### Computed density and volume per atom for crystals of two elements

For 10 crystals of two elements, the density and volume per atom were calculated with PBE in VASP 6.6.1. The values are collected in the following table. The column with the mean atomic mass is derived from the formula and not from any calculation.

```
crystal    structure  density (g/cm³)  mean atomic mass (u)  volume per atom (Å³)
TlI        CsCl type             7.00                165.64                  39.3
W7Si          P4/mmm            17.37                164.37                  15.7
Pr4O           Im-3m             9.93                115.93                  19.4
TiTe2           Imm2             6.17                101.02                  27.2
TaN      zinc blende            12.01                 97.48                  13.5
La2O3           P4mm             5.58                 65.16                  19.4
V3S            I-42m             6.05                 46.22                  12.7
CuSi3     Cu3Au type             4.37                 36.95                  14.0
Si3P      Cu3Au type             3.26                 28.81                  14.7
HfH8           P-62m             4.85                 20.73                   7.1
```

Of all entries, W7Si shows the highest density and Si3P the lowest, with values of 17.37 g/cm³ and 3.26 g/cm³. A crystal with a higher density usually also has a higher mean atomic mass, with some exceptions. The comparison of TaN with TlI departs from the trend: the density is 12.01 g/cm³ for TaN and 7.00 g/cm³ for TlI, but the mean atomic mass is 97.48 u and 165.64 u, so TaN has the lower value. The lower density of TlI despite its heavier atoms follows from its volume per atom, 39.3 Å³ compared with 13.5 Å³ for TaN.